All 8 films with (10-10) faces in the table were run through SevenNet 0.13.0 with SevenNet-0 to obtain their mean nearest-neighbour distance and surface energy.

| crystal | crystal structure | film | mean nearest-neighbour distance (Å) | surface energy (J/m²) |
|---|---|---|---|---|
| AlN(10-10) | wurtzite | 13.5 Å | 1.8569 | 2.1 |
| ZrHf2C3(10-10) | P-3m1 | 8.5 Å | 2.2282 | 3.6 |
| Co(10-10) | hcp | 6.4 Å | 2.4496 | 2.1 |
| Al3Cu(10-10) | P-3m1 | 7.3 Å | 2.5154 | 0.7 |
| RhPb(10-10) | P6/mmm | 16.4 Å | 2.7799 | 1.0 |
| MnBi(10-10) | NiAs type | 7.5 Å | 2.8129 | 0.6 |
| PtBi(10-10) | NiAs type | 15.1 Å | 2.8257 | 0.5 |
| YMgTl(10-10) | P-62m | 12.9 Å | 3.0118 | 0.8 |

As a rule, though with exceptions, the surface energy is lower in crystals whose mean nearest-neighbour distance is larger. Not every pair follows the tendency. The mean nearest-neighbour distance of YMgTl(10-10) is larger than that of MnBi(10-10) (3.0118 Å versus 2.8129 Å), while its surface energy of 0.8 J/m² is higher than the 0.6 J/m² of MnBi(10-10). At the top of the range sits ZrHf2C3(10-10), with a surface energy of 3.6 J/m². PtBi(10-10) is at the bottom with 0.5 J/m².